# Computed values of density and mean nearest-neighbour distance for crystals that contain sodium

Calculations with r2SCAN+D3(BJ), run in VASP 6.6.1, provide the density and mean nearest-neighbour distance of the 7 crystals that contain sodium listed below. The column for mean atomic mass follows from the formula of each crystal and does not depend on the calculations.

```
crystal,structure,mean atomic mass (u),density (g/cm³),mean nearest-neighbour distance (Å)
Na4BrCl3,Pm-3m,35,2.57,2.82
NaTlF2,R-3m,66,6.90,2.44
Na2La2AsCl5,I4/mmm,58,3.05,2.83
NaBi2,cubic Laves,147,7.26,3.48
Na2LiSbO4,P-6m2,30,3.96,2.05
Na2Bi2SO3,Imm2,68,5.75,2.33
Na5PF2,P4/mmm,23,1.93,2.36
```

A higher density is usually accompanied by a higher mean atomic mass in this table. Not every pair follows the trend. NaTlF2, whose density is higher than that of Na2Bi2SO3 (6.90 g/cm³ versus 5.75 g/cm³), has a mean atomic mass of 66 u, which is lower than the 68 u found for Na2Bi2SO3. Na2Bi2SO3 has heavier atoms than NaTlF2 yet is less dense. The larger volume per atom, 19.7 Å³ against 16.0 Å³, accounts for this.